Table of work function, density of states near the Fermi level and net spin moment per atom for films that contain manganese

This data set lists the work function, density of states near the Fermi level and net spin moment per atom of 7 films that contain manganese. All values were calculated with PBE in VASP 6.6.1. Structures were taken as relaxed with PBEsol prior to the calculations reported here.

```
crystal          crystal structure                     film  work function (eV)  DOS within 0.2 eV of the Fermi level (states/eV per atom)  net moment per atom (μB)
LiMnAs(100)                 P4/nmm                    7.6 Å                3.27                                                        0.5                     0.796
TiMnSb2(11-20)                   –   8 Å, Ti at the surface                4.09                                                        0.8                     0.941
MnFe3Co(100)                     –  11 Å, Mn at the surface                4.09                                                        1.0                     2.481
MnFe2Ni2(110)                    –   8 Å, Mn at the surface                4.24                                                        1.1                     2.074
MnGaNi2(100)                I4/mmm                    5.6 Å                4.40                                                        0.7                     1.062
Mn2AlInGe2(001)                  –  12 Å, In at the surface                4.54                                                        0.5                     0.542
MnAs(100)                     Pnma                    8.1 Å                4.80                                                        0.6                     1.347
```

There is a broad tendency for a higher density of states near the Fermi level to go with a larger net spin moment per atom. TiMnSb2(11-20) and MnAs(100) go against this tendency. The density of states near the Fermi level of TiMnSb2(11-20) is higher (0.8 states/eV per atom compared with 0.6 states/eV per atom), but its net spin moment per atom, at 0.941 μB, is smaller than the 1.347 μB of MnAs(100).